Films that contain indium, calculated surface energy and mean nearest-neighbour distance

We calculated the surface energy and mean nearest-neighbour distance of 17 films that contain indium with PET-MAD-S 1.6, using UPET 0.3.1. The results are collected in the table.

| crystal | crystal structure | film | surface energy (J/m²) | mean nearest-neighbour distance (Å) |
|---|---|---|---|---|
| Ca2In(010) | Pnma | 8.0 Å | 0.74 | 3.235 |
| Sc3In(111) | Cu3Au type | 5.2 Å | 1.28 | 3.095 |
| Sc2In(11-20) | P6_3/mmc | 7.6 Å | 1.29 | 2.986 |
| InAg3(111) | Cu3Au type | 4.8 Å | 0.71 | 2.960 |
| In2Ag(101) | I4/mcm | 6.6 Å | 0.58 | 2.852 |
| InAg(11-20) | WC type | 9.5 Å | 0.52 | 2.833 |
| In4CuAg(100) | I422 | 13.5 Å | 0.59 | 2.758 |
| GaIn3Sb4(010) | Cm | 11.5 Å | 0.47 | 2.734 |
| In3Pd2(10-10) | P-3m1 | 4.0 Å | 1.26 | 2.671 |
| InAs(110) | zinc blende | 12.9 Å | 0.57 | 2.623 |
| In3SbAsP(010) | Cm | 6.5 Å | 0.60 | 2.608 |
| GaIn3Sb2As2(010) | Cm | 11.0 Å | 0.52 | 2.591 |
| Ga2InSb2P(11-20) | P3m1 | 6.5 Å | 0.48 | 2.530 |
| Al2In2As3P(010) | Cm | 8.2 Å | 0.66 | 2.451 |
| Cs2InAgF6(110) | Fm-3m | 6.4 Å | 0.39 | 2.275 |
| InN(110) | zinc blende | 8.8 Å | 1.51 | 2.115 |
| AlGaIn2N4(11-20) | R3m | 6.7 Å | 1.47 | 1.940 |

The highest surface energy in the table was found for InN(110), at 1.51 J/m². The lowest surface energy was that of Cs2InAgF6(110), at 0.39 J/m². Across the table, the mean nearest-neighbour distance gave no clear indication of the surface energy. The mean nearest-neighbour distance hardly separated Sc2In(11-20) (2.986 Å) from InAg3(111) (2.960 Å). The surface energy did: 1.29 J/m² for Sc2In(11-20), 0.71 J/m² for InAg3(111).